**Crystals that contain boron: calculated net spin moment per atom and density of states near the Fermi level**

All entries in the table below, the net spin moment per atom and density of states near the Fermi level of 6 crystals that contain boron, are results of calculations with optB86b-vdW performed in VASP 6.6.1. These calculations start from structures previously relaxed with PBE.

```
crystal  structure  net moment per atom (μB)  DOS within 0.2 eV of the Fermi level (states/eV per atom)
FeBC        P6_3mc                      0.86                                                        0.5
CoPd3B2       Fmm2                      0.17                                                        0.6
Fe3CoB2       Fmm2                      1.04                                                        0.7
Mn3CoB2       Fmm2                      0.44                                                        1.1
CoNi3B2       Fmm2                      0.12                                                        0.7
FeB           Pnma                      0.57                                                        0.8
```

The net spin moment per atom does not follow the density of states near the Fermi level in any recognisable way across this set. The density of states near the Fermi level spans a range from 0.5 states/eV per atom for FeBC to 1.1 states/eV per atom for Mn3CoB2.